This table collects calculated density and volume per atom for 16 crystals that contain tantalum, obtained with PBE as implemented in GPAW 26.7.0. No calculation is needed for the mean atomic mass, which is determined by the formula.

| crystal | structure | mean atomic mass (u) | density (g/cm³) | volume per atom (Å³) |
|---|---|---|---|---|
| TaNb2C3 | Immm | 67 | 9.9 | 11.2 |
| Ta2O5 | Cmmm | 63 | 7.4 | 14.2 |
| TaW | Cmme | 182 | 17.7 | 17.1 |
| TaNb4N5 | Amm2 | 62 | 9.5 | 10.9 |
| Ta3W | Cmmm | 182 | 17.1 | 17.7 |
| HfTa4WC6 | P3m1 | 97 | 14.2 | 11.3 |
| HfTaO4 | P-4m2 | 71 | 10.7 | 11.0 |
| ScTaB4 | Pmmm | 45 | 7.9 | 9.4 |
| Ta2Mo2Si7Ge | Imm2 | 69 | 7.9 | 14.4 |
| Ta2VMn | P2/m | 117 | 12.7 | 15.3 |
| HfTaWC3 | C2/c | 97 | 14.2 | 11.3 |
| Ta5NbC6 | P-6 | 89 | 12.1 | 12.2 |
| Sr2TaSnO6 | P4/mmm | 57 | 6.7 | 14.2 |
| TaNbCN | R3m | 75 | 11.2 | 11.1 |
| Ta2Mo8Si3Ge3 | C2 | 89 | 9.8 | 15.2 |
| TaSn | WC type | 150 | 8.6 | 29.0 |

In general, a higher mean atomic mass goes with a higher density in this table, though not in every case. This does not hold for TaSn and TaNbCN. The mean atomic mass of TaSn is higher (150 u against 75 u), while its density is lower (8.6 g/cm³ against 11.2 g/cm³). Why is TaSn less dense than TaNbCN despite heavier atoms? Each atom of TaSn takes up 29.0 Å³, against 11.1 Å³ in TaNbCN, and that accounts for the difference. Slightly too low densities are typical of PBE, since it usually gives volumes slightly larger than measured.